Crystals of four elements: band gap and effective electron mass

Calculations with revPBE in SIESTA 5.4.2 give the band gap and effective electron mass of 12 crystals of four elements, collected in the table below. The structures themselves come from an earlier relaxation with PBE.

| crystal | band gap (eV) | electron mass (mₑ) |
|---|---|---|
| Zn5TeSe2S2 (R3m) | 0.529 | 0.1 |
| ZnPbSeS (R3m) | 1.090 | 0.2 |
| KNaH2Se2 (Pm) | 2.496 | 0.3 |
| LaLuAl2O6 (P-3m1) | 3.284 | 0.4 |
| ZrHfSn2O8 (I-4) | 3.001 | 0.4 |
| LiZr2BiO6 (P4/mmm) | 1.881 | 0.5 |
| LaAl2BiO6 (P-3m1) | 2.312 | 0.5 |
| SrCaZr2O6 (P4/mmm) | 3.267 | 0.5 |
| TiSnPb2O6 (Pmm2) | 1.766 | 0.6 |
| NaLiTa2O6 (R3) | 3.321 | 0.9 |
| Cs2CuAgO2 (C2/m) | 1.407 | 1.1 |
| TaNbV2O10 (Pm) | 1.490 | 2.1 |

In this table, effective electron mass and band gap show no clear relation to each other. Looking at band gap alone, NaLiTa2O6 leads with 3.321 eV, and Zn5TeSe2S2 trails with 0.529 eV. As a rule, revPBE gives band gaps that are smaller than those found by measurement.